We calculated the maximum shift of a host atom and outward shift of the neighbours of 8 point defects in crystals that contain selenium with PET-OMat-S. The calculations were run in UPET 0.3.1, and the results are collected in the table below.

| crystal | crystal structure | defect | max. shift of a host atom (Å) | mean outward shift of neighbours (Å) |
|---|---|---|---|---|
| Cd2Hg2SeS3 | R3m | Se vacancy, cell of 31 atoms | 1.8 | -0.3 |
| Cd4TeSe2S | P3m1 | Se vacancy (site 1 of 2), cell of 31 atoms | 1.2 | -0.2 |
| Zn2Cd3Se2S3 | R3m | Cd vacancy (site 1 of 3), cell of 29 atoms | 0.2 | -0.1 |
| Sc2Te2Se | – | Se-on-Te antisite (6-fold site), sheet, cell of 35 atoms | 0.1 | -0.1 |
| GeSb2Se4 | R-3m | Ge-on-Se antisite (next to 3 Ge and 3 Se), cell of 28 atoms | 0.5 | -0.1 |
| Sb6Te8Se | Cm | Sb vacancy (site 1 of 6), cell of 29 atoms | 0.2 | 0.0 |
| InSbSe3 | – | Sb-on-In antisite, sheet, cell of 20 atoms | 0.1 | 0.1 |
| Pb2SeS | R-3m | Pb-on-Se antisite, cell of 28 atoms | 0.1 | 0.1 |

As a rule, crystals with a larger outward shift of the neighbours have a smaller maximum shift of a host atom, though the tendency is not strict. The Sb vacancy in Sb6Te8Se and the Se-on-Te antisite in Sc2Te2Se show an exception. The outward shift of the neighbours is larger for the Sb vacancy in Sb6Te8Se (0.0 Å, against -0.1 Å for the Se-on-Te antisite in Sc2Te2Se), yet the maximum shift of a host atom of the Sb vacancy in Sb6Te8Se is larger: 0.2 Å against 0.1 Å. A mean outward shift of the neighbours of -0.2 Å is found for the 3 crystals that contain cadmium, against 0.0 Å for all other crystals in the table.